# Point defects in crystals that contain selenium: outward shift of the neighbours, maximum shift of a host atom and density of states near the Fermi level

This table lists the outward shift of the neighbours, maximum shift of a host atom and density of states near the Fermi level of 6 point defects in crystals that contain selenium. The values were calculated with PBE in GPAW.

| crystal | crystal structure | defect | mean outward shift of neighbours (Å) | max. shift of a host atom (Å) | DOS within 0.4 eV of the Fermi level (states/eV per atom) |
|---|---|---|---|---|---|
| Cd2SeS | R-3m | S vacancy, cell of 27 atoms | 0.229 | 0.244 | 0.1 |
| HgSiSeC | – | Si-on-Se antisite, sheet, cell of 36 atoms | -0.205 | 0.234 | 0.3 |
| PtTeSe | P-3m1 | Pt-on-Se antisite, cell of 24 atoms | -0.059 | 0.191 | 0.4 |
| PdSe2 | Pa-3 | Se-on-Pd antisite, cell of 24 atoms | 0.146 | 0.147 | 0.6 |
| NbSe2 | – | Nb vacancy, sheet, cell of 35 atoms | -0.034 | 0.099 | 0.5 |
| AlGeAsSe | P4/mmm | As-on-Ge antisite, cell of 32 atoms | -0.010 | 0.018 | 0.2 |

There is no obvious pattern linking the outward shift of the neighbours to the density of states near the Fermi level in these data. The S vacancy in Cd2SeS has an outward shift of the neighbours of 0.229 Å. This is the largest outward shift of the neighbours in the table. The Si-on-Se antisite in HgSiSeC has the smallest outward shift of the neighbours, at -0.205 Å.